Calculated density and volume per atom of 20 crystals that contain selenium. Method PBEsol, program GPAW. The mean atomic mass is not calculated but taken from the formula.

| crystal | structure | density (g/cm³) | volume per atom (Å³) | mean atomic mass (u) |
|---|---|---|---|---|
| Li2MgSnSe3S | Pc | 3.575 | 24.7 | 53 |
| LiGaSe2 | P-4m2 | 4.234 | 23.0 | 59 |
| Zn8SeS6O | F-43m | 4.529 | 18.6 | 51 |
| Mn2TeSe | P3m1 | 4.814 | 27.3 | 79 |
| MgZn8CdSe10 | P3m1 | 5.174 | 23.3 | 72 |
| Zn3BeSe4 | P-43m | 5.177 | 20.9 | 65 |
| GaCuSe2 | P6_3/mmc | 5.373 | 22.5 | 73 |
| Sn3SeS2 | Immm | 5.646 | 24.5 | 83 |
| GeSnSb4Se8 | Cm | 5.785 | 26.9 | 94 |
| VSe2 | rutile | 5.883 | 19.7 | 70 |
| Sn4TeSeS2 | C2/m | 5.972 | 25.9 | 93 |
| CdPb2Te2Se | P3m1 | 6.159 | 38.7 | 143 |
| Cd3HgSe4 | Cm | 6.265 | 28.3 | 107 |
| GeBiSbSe4 | I-4m2 | 6.566 | 26.0 | 103 |
| Fe2TeSeS2 | Pm | 6.779 | 15.6 | 64 |
| LiAg3Se2 | C2/m | 6.785 | 19.9 | 81 |
| Cd2SnTeSe2 | P3m1 | 6.994 | 24.9 | 105 |
| InTlSe2 | I4/mcm | 7.345 | 27.0 | 119 |
| ZnHg3Te2Se2 | Pm | 7.489 | 29.9 | 135 |
| Pb2TeSe | Imma | 8.396 | 30.7 | 155 |

Pb2TeSe tops the table in density with 8.396 g/cm³, and Li2MgSnSe3S comes last with 3.575 g/cm³. Where mean atomic mass is higher, density is mostly higher as well. Sn3SeS2 and Fe2TeSeS2 go against this. Sn3SeS2 has the higher mean atomic mass (83 u against 64 u) but a lower density (5.646 g/cm³ against 6.779 g/cm³). Sn3SeS2 has heavier atoms than Fe2TeSeS2 yet is less dense. The reason is the volume per atom, 24.5 Å³ against 15.6 Å³. The tendency also fails for CdPb2Te2Se and LiAg3Se2: with a higher mean atomic mass than LiAg3Se2 (143 u against 81 u), CdPb2Te2Se still has a lower density (6.159 g/cm³ against 6.785 g/cm³). CdPb2Te2Se is less dense than LiAg3Se2 despite its heavier atoms, because they take up more room: 38.7 Å³ per atom against 19.9 Å³. For the 3 crystals that contain lithium, the mean density is 4.865 g/cm³, compared with 6.138 g/cm³ for the rest.

Not all crystals listed here are necessarily possible to make. Some exist only on paper, and calculations like these do not settle the question.